# Table of degree of spin polarisation near the Fermi level, maximum atomic spin moment and density of states near the Fermi level, crystals that contain nickel

Calculated values of degree of spin polarisation near the Fermi level, maximum atomic spin moment and density of states near the Fermi level follow for 13 crystals that contain nickel. Method: r2SCAN. Program: VASP. Geometry relaxation was done with a different method, PBEsol, before these calculations. Mean atomic mass is included for reference. It is derived from the formula alone.

```
crystal         structure  mean atomic mass (u)  degree of spin polarisation (%)  max. spin moment of an atom (μB)  DOS within 0.2 eV of the Fermi level (states/eV per atom)
CrNiAs              P-62m                 61.87                             4.68                             3.333                                                       0.25
CoNiCu4              R-3m                 61.97                             9.74                             1.924                                                       0.48
Al2CoNi3             P4mm                 48.16                            15.19                             1.566                                                       0.52
CoNiSn               P3m1                 78.78                            30.70                             1.363                                                       0.55
Fe2CoNi3Pt2          Pmm2                 92.11                            31.11                             3.228                                                       0.41
Fe2CoNi5             Pmmm                 58.01                            34.07                             3.059                                                       0.43
FeCoNi2              Pmm2                 58.04                            51.19                             3.029                                                       0.58
ZnCo2Ni            P4/mmm                 60.48                            62.69                             1.794                                                       0.71
CoNi2Pt2             Imm2                113.30                            66.76                             2.081                                                       0.93
FeNi             I4_1/amd                 57.27                            68.00                             2.913                                                       0.79
MnCoNi6              Pmm2                 58.25                            68.87                             3.536                                                       0.89
CoNi3                R-3m                 58.75                            73.85                             1.895                                                       1.05
DyNiSb       half-Heusler                114.32                            97.05                             4.809                                                       2.43
```

- The density of states near the Fermi level of DyNiSb is the highest in the set (2.43 states/eV per atom). The density of states near the Fermi level of CrNiAs is the lowest (0.25 states/eV per atom).
- Sorting by density of states near the Fermi level roughly sorts by degree of spin polarisation near the Fermi level too. A higher density of states near the Fermi level mostly means a higher degree of spin polarisation near the Fermi level.
- The trend fails for CoNiCu4 and Fe2CoNi3Pt2. Of the two, CoNiCu4 has the higher density of states near the Fermi level, at 0.48 states/eV per atom against 0.41 states/eV per atom. Yet its degree of spin polarisation near the Fermi level of 9.74 % is lower than the 31.11 % of Fe2CoNi3Pt2.
- Mean density of states near the Fermi level: 0.66 states/eV per atom for the 10 crystals that contain cobalt, 1.16 states/eV per atom for the rest.